This table reports the transverse speed of sound and Young's modulus of 14 crystals that contain aluminium, calculated with MACE-MPA-0 using MACE 0.3.16.

```
crystal        structure  transverse speed of sound (km/s)  Young's modulus (GPa)
MnZn2Al2Ni3       P4/mmm                             2.507                    118
AlIr           CsCl type                             2.867                    289
AlInSe2           P4/mmm                             1.953                     53
Al8CoNiCu4Pt2       Fmm2                             2.155                     99
Al2AsP               R3m                             3.591                    102
Al4GeO8             C2/m                             4.971                    241
CaLaAlO4            I4mm                             4.108                    223
Al2CuPt             P2_1                             2.399                    143
Mn2Al             I4/mmm                             3.616                    214
MnAlIn2O6          P-3m1                             3.418                    179
ScAl2Ga5O12           R3                             4.140                    239
Lu2NbAlO7             Cm                             2.805                    127
NbAlO4            Pmn2_1                             3.364                    113
Al2CoPd6              Cm                             2.193                    124
```

In most cases, a higher Young's modulus goes together with a higher transverse speed of sound. Compared with Al2AsP, Al2CuPt has a higher Young's modulus (143 GPa vs. 102 GPa) and still a lower transverse speed of sound (2.399 km/s vs. 3.591 km/s), contrary to the trend. A mean transverse speed of sound of 3.801 km/s is found for the 6 entries that contain oxygen, while the remaining entries give 2.660 km/s. The lowest transverse speed of sound is found for AlInSe2 (1.953 km/s), the highest transverse speed of sound for Al4GeO8 (4.971 km/s).